Below are the formation energy, extinction coefficient at 193 nm and volume per atom of 15 crystals that contain gold. All values were calculated with r2SCAN, using VASP.

| crystal | structure | formation energy (eV/atom) | extinction coefficient at 193 nm | volume per atom (Å³) |
|---|---|---|---|---|
| AgAuBi8 | C222 | 0.11 | 1.901 | 30.22 |
| AgAuSn8 | C222 | 0.09 | 2.017 | 25.63 |
| AlGaAu2Se4 | I-4 | −0.47 | 1.760 | 24.35 |
| CaAu2SiS4 | I222 | −0.90 | 1.596 | 23.43 |
| Ca2AgAu3Si2S8 | P2 | −0.91 | 1.544 | 23.03 |
| GaInAu2S4 | I-42m | −0.41 | 1.763 | 22.59 |
| Ca2Ag3AuSi2S8 | P2 | −0.94 | 1.658 | 21.56 |
| Au3Sn | Imm2 | 0.01 | 1.740 | 19.53 |
| Ag3Au3Sn2 | Pmm2 | 0.00 | 1.613 | 19.14 |
| Ag3Au3Sn2 | Pmn2_1 | 0.01 | 1.667 | 19.13 |
| Ga8AgAu | C222 | 0.02 | 1.894 | 18.47 |
| Au5Sn | R32 | −0.01 | 1.685 | 18.42 |
| Cu3Au2Sn | C2 | 0.01 | 1.797 | 15.36 |
| Cu4AuSn | C2 | 0.01 | 1.857 | 14.25 |
| VAuO3 | R-3 | −1.57 | 1.079 | 12.14 |

In the table, AgAuSn8 has the highest extinction coefficient at 193 nm, at 2.017, and VAuO3 has the lowest extinction coefficient at 193 nm, at 1.079. The formation energy and the extinction coefficient at 193 nm tend to rise together. Ag3Au3Sn2 (Pmn2_1) and GaInAu2S4 run against this tendency. Ag3Au3Sn2 (Pmn2_1) has the higher formation energy, 0.01 eV/atom against −0.41 eV/atom, but its extinction coefficient at 193 nm, 1.667, is lower than the 1.763 of GaInAu2S4.